Results for crystals of three elements: band gaps

For 10 crystals of three elements, the band gaps were computed at the RPBE level in Elk 10.4.9 and are listed here. We did not relax the structures again. They had been relaxed earlier with PBE. The mean atomic mass was not a result of the calculations. It follows from the formula.

| crystal | structure | mean atomic mass (u) | band gap (eV) |
|---|---|---|---|
| PdPtW6 | P4/mmm | 175.6 | 0.000 |
| Ta6PdPt | P4/mmm | 173.4 | 0.000 |
| KInPt | half-Heusler | 116.3 | 0.000 |
| TiWGe2 | Pmm2 | 94.2 | 0.000 |
| CoNiSn2 | Pnnm | 88.8 | 0.000 |
| BaZrO3 | cubic perovskite | 55.3 | 3.205 |
| BaTiO3 | cubic perovskite | 46.6 | 1.787 |
| SrTiO3 | cubic perovskite | 36.7 | 1.856 |
| CaTiO3 | cubic perovskite | 27.2 | 1.909 |
| TiSiC2 | R3m | 25.0 | 1.318 |

In the series CaTiO3 1.909 eV, SrTiO3 1.856 eV, BaTiO3 1.787 eV, where one element moved down its group, the band gap decreased at every step. In most cases, the crystals with the higher mean atomic mass showed the smaller band gap. The trend did not hold for BaZrO3 and TiSiC2: BaZrO3 had the higher mean atomic mass (55.3 u, against 25.0 u for TiSiC2), but its band gap, 3.205 eV, was larger than that of TiSiC2, 1.318 eV. The 4 crystals that contain oxygen had a mean band gap of 2.189 eV, the others one of 0.220 eV.